**Mean nearest-neighbour distance and bulk modulus of crystals that contain aluminium**

We calculated the mean nearest-neighbour distance and bulk modulus of 9 crystals that contain aluminium with HSE06. The calculations were run in the unnamed code. The results are in the table.

```json
[
  {"crystal": "AlGaSe5", "structure": "I-4", "mean nearest-neighbour distance (Å)": 2.4536, "bulk modulus (GPa)": 20},
  {"crystal": "AlCuSn", "structure": "Ima2", "mean nearest-neighbour distance (Å)": 2.6644, "bulk modulus (GPa)": 82},
  {"crystal": "AlAg", "structure": "P-6m2", "mean nearest-neighbour distance (Å)": 2.8051, "bulk modulus (GPa)": 85},
  {"crystal": "Al2B4Sb2As3P", "structure": "Cm", "mean nearest-neighbour distance (Å)": 2.1688, "bulk modulus (GPa)": 103},
  {"crystal": "Al10WMo", "structure": "P321", "mean nearest-neighbour distance (Å)": 2.7324, "bulk modulus (GPa)": 134},
  {"crystal": "Al3Co", "structure": "P6_3/mmc", "mean nearest-neighbour distance (Å)": 2.4049, "bulk modulus (GPa)": 143},
  {"crystal": "Al3Rh", "structure": "P6_3/mmc", "mean nearest-neighbour distance (Å)": 2.4936, "bulk modulus (GPa)": 150},
  {"crystal": "Al4CoNi2Cu", "structure": "Pmmm", "mean nearest-neighbour distance (Å)": 2.4718, "bulk modulus (GPa)": 164},
  {"crystal": "Al2Ru", "structure": "Cmcm", "mean nearest-neighbour distance (Å)": 2.5534, "bulk modulus (GPa)": 183}
]
```

AlAg has the largest mean nearest-neighbour distance in the table, at 2.8051 Å. Al2B4Sb2As3P has the smallest mean nearest-neighbour distance, at 2.1688 Å. Looking at the mean nearest-neighbour distance and the bulk modulus together, we find no clear relation between them.